Take 9 crystals of space group P6_3/mmc. Their mean nearest-neighbour distance and formation energy were worked out with PBE in GPAW 26.7.0, and that is what the table shows.

```
crystal  mean nearest-neighbour distance (Å)  formation energy (eV/atom)
AlN                                   1.9179                      -1.232
TiCrN2                                2.0838                      -0.913
Ti3AlC2                               2.2360                      -0.814
Al3Ir                                 2.5254                      -0.643
Sc2Al                                 2.9097                      -0.356
Ni2Ge                                 2.3995                      -0.271
InAu2                                 2.8368                      -0.115
MgCu2Si                               2.4178                      -0.028
SnP                                   2.7018                       0.021
```

SnP comes out with the highest formation energy in the table, 0.021 eV/atom, while AlN has the lowest, -1.232 eV/atom. Looking across the table, a higher formation energy tends to come with a larger mean nearest-neighbour distance.

The tendency does not hold for every pair. MgCu2Si has the higher formation energy (-0.028 eV/atom against -0.356 eV/atom for Sc2Al), yet its mean nearest-neighbour distance of 2.4178 Å is smaller than that of Sc2Al, at 2.9097 Å. Of the crystals here, 4 contain aluminium. Their mean formation energy is -0.761 eV/atom, against -0.261 eV/atom for the others.